Calculations with r2SCAN+SOC in VASP 6.6.1 supplied the density of states near the Fermi level and Fermi velocity for the 10 crystals of three elements listed here. The crystal structures used here had previously been relaxed with PBEsol. Mean atomic masses follow from the chemical formulas and are therefore not computed quantities.

```
crystal,DOS within 0.2 eV of the Fermi level (states/eV per atom),mean Fermi velocity (×10⁵ m/s),mean atomic mass (u)
TaAgRu2 (Heusler),1.30,2.93,122.7
MgInNi2 (Heusler),0.59,5.77,64.1
LiIn2Ir (Heusler),0.35,8.80,107.2
GePb2C (R3m),0.38,8.36,124.8
MgNi2Sb (Heusler),0.40,6.52,65.9
PtTeSe (P3m1),0.31,5.08,133.9
LiAl2Ir (Heusler),0.37,7.51,63.3
TaInS2 (P-6m2),0.30,5.32,90.0
LiGa2Ir (Heusler),0.36,8.14,84.7
MgNi2Sn (Heusler),0.48,6.69,65.1
```

The highest Fermi velocity in the table belongs to LiIn2Ir (8.80 ×10⁵ m/s), the lowest to TaAgRu2 (2.93 ×10⁵ m/s). In this table, the Fermi velocity and the density of states near the Fermi level show no clear relation to each other. In the series LiAl2Ir 7.51 ×10⁵ m/s, LiGa2Ir 8.14 ×10⁵ m/s, LiIn2Ir 8.80 ×10⁵ m/s, only one element changes, moving down a group of the periodic table, and the Fermi velocity rises at every step.